## Data brief: Debye temperature, Young's modulus, longitudinal speed of sound and bulk modulus of crystals of 5 elements

Below are Debye temperature, Young's modulus, longitudinal speed of sound and bulk modulus of 17 crystals of 5 elements. None of the values is measured. They were computed in UPET with PET-OMat-S.

```
crystal	structure	elastic Debye temperature (K)	Young's modulus (GPa)	longitudinal speed of sound (km/s)	bulk modulus (GPa)
Cs2SnPbI3Cl3	Pmmm	128.82	19.9	2.62	18
Mg3ZnTe2SeS	Pm	227.60	42.4	4.13	42
In2CdSnAsP3	Cm	273.72	75.2	4.40	54
Al3GaIn4As4P4	P1	321.23	87.5	5.01	62
ScAlInBP4	Cm	418.01	100.9	5.90	70
Zr2HfTiSi4Ge4	C2	450.55	199.5	5.84	118
YScAlGaN4	Pm	447.47	120.7	6.73	140
Zr2Ni4PdIrSi8	Pm	390.03	146.0	5.66	145
ScAl2Ga2InN6	Cm	573.09	199.8	7.33	156
Zn4Si2GeSnN8	P1	596.98	234.9	7.17	163
TiAl3CoNiRh2	Amm2	369.81	132.1	5.75	170
KNbCdWO6	F-43m	451.99	179.3	6.28	171
Ti3Co2PtSi2Ge	Amm2	449.70	212.5	6.03	172
MnFeCo2Ni2Pt2	P4/mmm	381.70	224.4	4.90	178
ZrHf2TiVN5	Imm2	485.91	259.2	6.30	242
Hf2TaNbC2N2	R3m	510.84	376.5	6.15	264
Ta2WMo3C3N3	P31m	557.27	419.2	6.72	330
```

The bulk modulus spans from 18 GPa for Cs2SnPbI3Cl3 to 330 GPa for Ta2WMo3C3N3. Sorting by bulk modulus roughly sorts by Young's modulus too. The crystals with a higher bulk modulus mostly show a higher Young's modulus.

TiAl3CoNiRh2 and Zr2HfTiSi4Ge4 form an exception. TiAl3CoNiRh2 has a higher bulk modulus (170 GPa against 118 GPa). Its Young's modulus is lower all the same (132.1 GPa against 199.5 GPa). Another departure involves KNbCdWO6 and ScAl2Ga2InN6. With 171 GPa, KNbCdWO6 exceeds the 156 GPa of ScAl2Ga2InN6 in bulk modulus. The Young's modulus of KNbCdWO6 still does not follow. At 179.3 GPa, it is lower than the 199.8 GPa of ScAl2Ga2InN6. Of the crystals listed, 6 contain nitrogen. On average, their bulk modulus is 216 GPa. For the others it is 109 GPa.